**Survey of work function and net spin moment per atom in films with (001) faces**

Calculations with LDA in VASP 6.6.1 gave the work function and net spin moment per atom of the 11 films with (001) faces shown below.

```json
[
  {"crystal": "NiWO4(001)", "crystal structure": "P2/c", "film": "9.7 Å", "work function (eV)": 6.236, "net moment per atom (μB)": 0.323},
  {"crystal": "Ti3Se2O4(001)", "crystal structure": "–", "film": "9 Å, Se at the surface", "work function (eV)": 5.492, "net moment per atom (μB)": 0.067},
  {"crystal": "MnMoO4(001)", "crystal structure": "P2/c", "film": "9.5 Å", "work function (eV)": 5.280, "net moment per atom (μB)": 0.503},
  {"crystal": "FeB(001)", "crystal structure": "Pnma", "film": "5.9 Å", "work function (eV)": 5.156, "net moment per atom (μB)": 0.756},
  {"crystal": "MnZnTe2(001)", "crystal structure": "Pnnm", "film": "6.3 Å", "work function (eV)": 4.825, "net moment per atom (μB)": 0.788},
  {"crystal": "MnSi(001)", "crystal structure": "P2_13", "film": "8.9 Å", "work function (eV)": 4.601, "net moment per atom (μB)": 0.671},
  {"crystal": "MnGe(001)", "crystal structure": "P2_13", "film": "6.9 Å", "work function (eV)": 4.582, "net moment per atom (μB)": 0.860},
  {"crystal": "Fe(001)", "crystal structure": "bcc", "film": "13.8 Å", "work function (eV)": 4.421, "net moment per atom (μB)": 2.018},
  {"crystal": "MnSe(001)", "crystal structure": "–", "film": "10 Å, Mn at the surface", "work function (eV)": 4.396, "net moment per atom (μB)": 1.922},
  {"crystal": "GdSb(001)", "crystal structure": "rock salt", "film": "15.3 Å", "work function (eV)": 4.323, "net moment per atom (μB)": 3.495},
  {"crystal": "GdN(001)", "crystal structure": "–", "film": "12 Å, Gd at the surface", "work function (eV)": 3.117, "net moment per atom (μB)": 3.498}
]
```

NiWO4(001) shows the largest work function of the set, 6.236 eV, and GdN(001) the smallest, 3.117 eV. The net spin moment per atom and the work function broadly move in opposite directions across the table. NiWO4(001) and Ti3Se2O4(001) depart from this. NiWO4(001) has the larger net spin moment per atom (0.323 μB against 0.067 μB), yet its work function is larger (6.236 eV against 5.492 eV). Averaged over the 3 crystals that contain oxygen, the work function is 5.669 eV. The remaining crystals average 4.428 eV.